# Distance to the site's neighbours and change in volume per atom of point defects in crystals that contain tin

For 16 point defects in crystals that contain tin, distance to the site's neighbours and change in volume per atom were calculated with LDA using the unnamed plane-wave code. The results are given below.

| crystal | crystal structure | defect | mean distance to neighbours (Å) | change in volume (%) |
|---|---|---|---|---|
| SnPb2Se3 | C2/m | 25% Ga | 2.85 | -4.9 |
| Cd2SnO4 | Pbam | Ge-doped, cell of 28 atoms | 1.94 | -2.3 |
| Si2Ge3Sn | P3m1 | 5.56% B | 2.14 | -1.8 |
| Ni4AgAuSn4 | Pm | 12.5% As | 2.37 | -1.6 |
| BaSrTiSnO6 | F-43m | Na-doped, cell of 40 atoms | 2.81 | -1.0 |
| Si5Sn | P-3m1 | 10% P | 2.32 | -1.0 |
| Cu3Ag3Sn2 | Pmm2 | Pd-doped, −0.75% biaxial strain in the (100) plane, cell of 32 atoms | 2.77 | -0.4 |
| Cu2SnS3 | Cc | 16.7% P | 2.34 | -0.4 |
| Cu2AgSn | P2_1/m | 6.25% Fe | 2.70 | -0.2 |
| GeSn | zinc blende | 6.25% In | 2.59 | -0.2 |
| SiGe2Sn | P3m1 | Nb-doped, +2% biaxial strain in the (0001) plane, cell of 36 atoms | 2.50 | 0.1 |
| GeSnSeS3 | C2/m | Cl-doped, cell of 24 atoms | 2.73 | 0.4 |
| Si3SnC4 | P-43m | Bi-doped, cell of 64 atoms | 2.14 | 0.5 |
| Sr2HfSnO6 | C2/m | 4.17% F | 2.24 | 1.8 |
| Si4GeSn3 | P-43m | Bi-doped, cell of 32 atoms | 2.71 | 2.5 |
| Si7SnC8 | F-43m | 12.5% As | 2.24 | 9.1 |

Distance to the site's neighbours ranges from 1.94 Å for Ge-doped Cd2SnO4 to 2.85 Å for SnPb2Se3 with 25% Ga. Distance to the site's neighbours and change in volume per atom do not follow each other in any evident way here.